Table of lattice parameter c, bulk modulus, Young's modulus and density for crystals of space group Pbcn

Listed here are 11 crystals of space group Pbcn and their lattice parameter c, bulk modulus, Young's modulus and density, each value calculated by MACE with MACE-MPA-0.

\begin{tabular}{lrrrr}
\hline
crystal & c (Å) & bulk modulus (GPa) & Young's modulus (GPa) & density (g/cm³) \\
\hline
Y2S3 & 7.178 & 71 & 67 & 3.712 \\
Al2O3 & 4.972 & 236 & 367 & 3.967 \\
Sc2O3 & 5.523 & 171 & 225 & 3.981 \\
NbAlO4 & 4.822 & 208 & 239 & 4.864 \\
Y2O3 & 5.930 & 143 & 164 & 5.189 \\
ZnTe2O5 & 6.095 & 61 & 65 & 5.424 \\
Ga2O3 & 5.169 & 201 & 242 & 6.408 \\
SnO2 & 5.288 & 176 & 214 & 6.790 \\
ScTaO4 & 5.047 & 194 & 265 & 6.794 \\
YTaO4 & 5.209 & 169 & 204 & 7.061 \\
In2O3 & 5.694 & 156 & 176 & 7.198 \\
\hline
\end{tabular}

On the whole, Young's modulus follows bulk modulus: the higher the bulk modulus, the higher the Young's modulus, with exceptions. NbAlO4 and ScTaO4 go against this: NbAlO4 has the higher bulk modulus (208 GPa against 194 GPa) but the lower Young's modulus (239 GPa against 265 GPa). Replacing one element by the next of its group, going down, lowers bulk modulus each time: Al2O3 236 GPa, Ga2O3 201 GPa, In2O3 156 GPa.